**Distance to the site's neighbours and change in volume per atom of point defects in crystals that contain titanium**

We calculated the distance to the site's neighbours and change in volume per atom of 9 point defects in crystals that contain titanium with PET-OMat-S, using UPET. The results are listed below.

| crystal | crystal structure | defect | mean distance to neighbours (Å) | change in volume (%) |
|---|---|---|---|---|
| Ti3WC4 | R-3m | 16.7% V | 2.117 | -1.3 |
| TiSi5C6 | P3m1 | 20% P | 1.876 | -0.9 |
| BaTiO3 | Amm2 | Nb-doped, +0.5% biaxial strain in the (001) plane, cell of 30 atoms | 1.998 | -0.4 |
| HfTi2CN2 | Imm2 | Fe-doped, cell of 30 atoms | 2.248 | -0.2 |
| Ti3In | P6_3/mmc | Cd-doped, cell of 24 atoms | 2.961 | -0.1 |
| Ti2Co3Rh3 | P-4m2 | 16.7% Ni | 2.607 | 0.1 |
| Ti3Pd5 | P4/mmm | Nb-doped, cell of 32 atoms | 2.958 | 0.4 |
| Ti3Al | P6_3/mmc | Hf-doped, cell of 24 atoms | 2.922 | 1.3 |
| Ti4Si3Ge | P2/m | 25% Ta | 2.826 | 1.9 |

The change in volume per atom and the distance to the site's neighbours tend to rise together: a larger change in volume per atom usually comes with a larger distance to the site's neighbours. The tendency does not hold for Ti4Si3Ge with 25% Ta and Cd-doped Ti3In. Although Ti4Si3Ge with 25% Ta has a larger change in volume per atom (1.9 % against -0.1 %), its distance to the site's neighbours of 2.826 Å is smaller than the 2.961 Å of Cd-doped Ti3In. For the 3 entries that contain carbon, the mean change in volume per atom comes to -0.8 %. The other entries average 0.5 %.